This report covers 11 crystals that contain lead. Their densities of states near the Fermi level were obtained from PBE calculations carried out with SIESTA. The crystal structures were relaxed beforehand with PBEsol, a different method from the one used for these values. The mean atomic mass is included for reference and is simply worked out from the formula of each crystal.

| crystal | mean atomic mass (u) | DOS within 0.2 eV of the Fermi level (states/eV per atom) |
|---|---|---|
| ScPb2PS6 (Fm-3m) | 68.27 | 0.5 |
| Si3Ge3PbC (Pmm2) | 65.17 | 0.2 |
| CaZrPd2Pb (Cmmm) | 110.27 | 0.5 |
| CdNiHg2Pb2 (R-3m) | 164.45 | 0.5 |
| TiPbSe3 (P4mm) | 98.40 | 0.1 |
| Be3PbSe2S2 (R3m) | 57.04 | 0.1 |
| La2HgSi2Pb (Imm2) | 123.63 | 0.4 |
| SnPb (R-3m) | 162.95 | 0.5 |
| HfMnSi2Pb2 (C2/m) | 117.33 | 0.6 |
| BaNb2PbO6 (P4mm) | 62.63 | 0.3 |
| Ca2SnPbO6 (P4/mmm) | 50.21 | 0.0 |

Most crystals with a higher density of states near the Fermi level also show a higher mean atomic mass, but this holds as a tendency rather than a rule. The tendency does not hold for ScPb2PS6 and La2HgSi2Pb. The density of states near the Fermi level of ScPb2PS6 is higher, 0.5 states/eV per atom compared with 0.4 states/eV per atom, but its mean atomic mass, 68.27 u, is lower than that of La2HgSi2Pb, 123.63 u.